Surface energy and band gap of films that contain antimony

In this example, 10 films that contain antimony are compared. Their surface energy and band gap were calculated with LDA, using VASP.

| crystal | crystal structure | film | surface energy (J/m²) | band gap (eV) |
|---|---|---|---|---|
| B3SbAs2(100) | Imm2 | 5.2 Å | 1.7 | 0.0 |
| InNi4Sb(11-20) | P-6m2 | 6.3 Å | 1.4 | 0.0 |
| CoOsSb4(110) | P2/m | 11.3 Å | 1.2 | 0.0 |
| LaAuSb2(100) | P4/nmm | 8.8 Å | 1.0 | 0.0 |
| Ga3Sb2As(100) | I-4m2 | 6.3 Å | 0.7 | 0.0 |
| GaAlSb2(11-20) | R3m | 6.5 Å | 0.7 | 0.0 |
| Al5InSb6(10-10) | P31m | 19.6 Å | 0.6 | 0.8 |
| Ga2InSb3(100) | I-4m2 | 6.6 Å | 0.6 | 0.0 |
| Ga2SbP(11-20) | R3m | 4.0 Å | 0.6 | 1.4 |
| K3Sb(110) | Fm-3m | 8.7 Å | 0.4 | 0.2 |

For B3SbAs2(100), the surface energy is highest in the table, at 1.7 J/m². For K3Sb(110), it is lowest, at 0.4 J/m². When the crystals are compared in pairs, the one with the larger band gap usually has the lower surface energy. An exception to this tendency is formed by Ga2SbP(11-20) and K3Sb(110). The band gap of Ga2SbP(11-20) is larger (1.4 eV against 0.2 eV), yet its surface energy (0.6 J/m²) is higher than that of K3Sb(110) (0.4 J/m²).